# Mean nearest-neighbour distance and density of crystals that contain molybdenum

We report here the mean nearest-neighbour distance and density of 8 crystals that contain molybdenum, as calculated at the PBEsol level in VASP. The column for mean atomic mass requires no calculation, since it is fixed by the formula of each crystal.

| crystal | structure | mean atomic mass (u) | mean nearest-neighbour distance (Å) | density (g/cm³) |
|---|---|---|---|---|
| Re2MoSeO12 | P4mm | 46.2 | 1.7891 | 5.392 |
| Ti7MoN8 | P2/m | 33.9 | 2.0931 | 6.018 |
| SrCaMo2O6 | P4/mmm | 41.6 | 2.1237 | 5.670 |
| Ta3Ga2Mo3C4 | P3m1 | 84.8 | 2.2418 | 11.248 |
| V2MoS6 | P4_2/mnm | 43.4 | 2.2596 | 4.189 |
| TaWMoAs3 | P3m1 | 114.3 | 2.5521 | 11.650 |
| TaAl7CuMo2 | Cm | 56.8 | 2.6167 | 6.356 |
| TaW2Mo3 | Cmm2 | 139.4 | 2.7101 | 14.643 |

The mean atomic mass and the density broadly increase together across the table. The comparison of Re2MoSeO12 with Ti7MoN8 runs counter to this trend. Although Re2MoSeO12 has the higher mean atomic mass of the two (46.2 u against 33.9 u), its density is lower (5.392 g/cm³ against 6.018 g/cm³). Its heavier atoms notwithstanding, Re2MoSeO12 is less dense than Ti7MoN8. This follows from the greater room each atom occupies in Re2MoSeO12: 14.2 Å³, against 9.4 Å³.